The table below lists the density of states near the Fermi level, maximum atomic spin moment, Fermi velocity and degree of spin polarisation near the Fermi level of 6 crystals that contain cobalt, all calculated with MVS in VASP 6.6.1. Before these calculations, all structures were relaxed with PBEsol.

| crystal | structure | DOS within 0.2 eV of the Fermi level (states/eV per atom) | max. spin moment of an atom (μB) | mean Fermi velocity (×10⁵ m/s) | degree of spin polarisation (%) |
|---|---|---|---|---|---|
| Mn2CdCo | F-43m | 1.0 | 3.6 | 3.0 | 66 |
| MgMn2Co | F-43m | 1.0 | 3.6 | 2.5 | 67 |
| MnCo | CsCl type | 1.1 | 3.3 | 2.9 | 24 |
| CrCo2Ge | Heusler | 0.7 | 2.4 | 1.8 | 68 |
| AlCoCuRu | P4mm | 0.8 | 1.5 | 3.2 | 70 |
| Co2AuSn | P4/mmm | 1.2 | 1.4 | 2.5 | 66 |

- Where the degree of spin polarisation near the Fermi level is higher, the density of states near the Fermi level is mostly lower.
- Against this trend, AlCoCuRu has a higher degree of spin polarisation near the Fermi level than CrCo2Ge (70 % and 68 %), but a density of states near the Fermi level that is higher, 0.8 states/eV per atom as opposed to 0.7 states/eV per atom.
- MgMn2Co and CrCo2Ge have nearly the same degree of spin polarisation near the Fermi level, 67 % and 68 %, but clearly different density of states near the Fermi level, 1.0 states/eV per atom and 0.7 states/eV per atom.